**Computed electron affinity and surface energy of selected films with (100) faces that contain tellurium**

This table holds calculated electron affinity and surface energy for 11 films with (100) faces that contain tellurium. The calculations used r2SCAN as implemented in the unnamed plane-wave code.

```
crystal,crystal structure,film,electron affinity (eV),surface energy (J/m²)
AlGaTeO6(100),P-42_1m,6.9 Å,6.298,1.5
Ag2HgSiTe4(100),I-42m,15.7 Å,4.810,0.4
Al2CuAgTe4(100),I-42m,6.1 Å,4.391,0.7
Cd6TeS5(100),C2,18.9 Å,4.382,0.4
La2SbTe3(100),P4/nmm,8.8 Å,4.365,0.6
GaIn3Te4(100),I-42m,4.1 Å,4.311,0.2
ZnHg2TeS2(100),Imm2,6.4 Å,4.240,0.3
Cu2GeTeS2(100),Imm2,3.9 Å,4.234,0.3
Sn2Te5(100),C2/m,11.7 Å,3.847,0.1
ZnCd4Te4Se(100),I-4m2,6.7 Å,3.812,0.3
ZnCd2Te3(100),Imm2,8.9 Å,3.553,0.3
```

In most cases, the electron affinity is larger where the surface energy is higher. Compare ZnCd4Te4Se(100) and GaIn3Te4(100): surface energy 0.3 J/m² against 0.2 J/m², electron affinity 3.812 eV against 4.311 eV. Despite the higher surface energy, ZnCd4Te4Se(100) has the smaller electron affinity. The largest electron affinity belongs to AlGaTeO6(100), at 6.298 eV. The smallest electron affinity belongs to ZnCd2Te3(100), at 3.553 eV.